### Band gap and effective electron mass for crystals that contain boron

For each of 7 crystals that contain boron, the band gap and effective electron mass were calculated using PBEsol+D3(BJ) as implemented in GPAW, and the results are collected in the following table. All calculations used structures that had been relaxed beforehand with PBEsol.

\begin{tabular}{lrrr}
\hline
crystal & structure & band gap (eV) & electron mass (mₑ) \\
\hline
B3SbAsP & Imm2 & 0.44 & 0.333 \\
Al6GaBN8 & Pm & 3.78 & 0.339 \\
BSb & zinc blende & 0.67 & 0.338 \\
B2SbP & P-4m2 & 0.49 & 0.305 \\
AlBN2 & P3m1 & 3.98 & 0.474 \\
B4SbP3 & P-43m & 0.80 & 0.286 \\
Al2In2BAs5 & Cm & 0.35 & 0.087 \\
\hline
\end{tabular}

The effective electron mass ranges from 0.087 mₑ for Al2In2BAs5 to 0.474 mₑ for AlBN2. Crystals with a larger effective electron mass generally also have a larger band gap, although the trend is not without exceptions. B3SbAsP and B4SbP3 provide a counterexample. The effective electron mass of B3SbAsP is larger (0.333 mₑ against 0.286 mₑ), but the band gap of B3SbAsP is smaller (0.44 eV against 0.80 eV). With an effective electron mass of 0.339 mₑ for Al6GaBN8 and 0.338 mₑ for BSb, the two crystals are almost equal in this respect, but the band gap is 3.78 eV for Al6GaBN8 and 0.67 eV for BSb.